**Mean nearest-neighbour distance and density in a set of crystals of three elements**

Here we have calculated the mean nearest-neighbour distance and density for 13 crystals of three elements, using r2SCAN as the method and VASP as the program, and collected the results in a table. The values of mean atomic mass are not outcomes of the calculations but follow from the formula of each crystal.

| crystal | structure | mean atomic mass (u) | mean nearest-neighbour distance (Å) | density (g/cm³) |
|---|---|---|---|---|
| Mg3PbB | Pm-3m | 58.18 | 2.514 | 4.823 |
| LaLuB12 | Fm-3m | 31.69 | 1.835 | 5.296 |
| LaLuN2 | P4/mmm | 85.47 | 2.521 | 8.825 |
| CdHgP4 | F222 | 72.82 | 2.338 | 5.373 |
| Zr5NbN6 | P-3m1 | 52.76 | 2.272 | 7.406 |
| HfTiC2 | C2/m | 62.59 | 2.216 | 9.141 |
| AlCoGe | P4_2/mmc | 52.85 | 2.412 | 6.093 |
| TiNbC2 | Imma | 41.20 | 2.198 | 6.373 |
| MgCuF3 | cubic perovskite | 28.97 | 2.077 | 4.258 |
| Cd2HgTe3 | Cmc2_1 | 134.70 | 2.840 | 6.320 |
| W2Si3C5 | I-4m2 | 51.20 | 1.925 | 7.442 |
| Fe3NiN | Pm-3m | 48.05 | 2.043 | 7.426 |
| Al3SbAs2 | P3m1 | 58.76 | 2.492 | 3.901 |

Reading down the column, we find that the density is highest for HfTiC2, at 9.141 g/cm³, and lowest for Al3SbAs2, at 3.901 g/cm³. Sorting the table by density leaves the values of mean atomic mass in no recognisable order, so the two appear unrelated in this set. Averaged over the 3 crystals that contain nitrogen, the density is 7.886 g/cm³. For all the other crystals, the average is 5.902 g/cm³.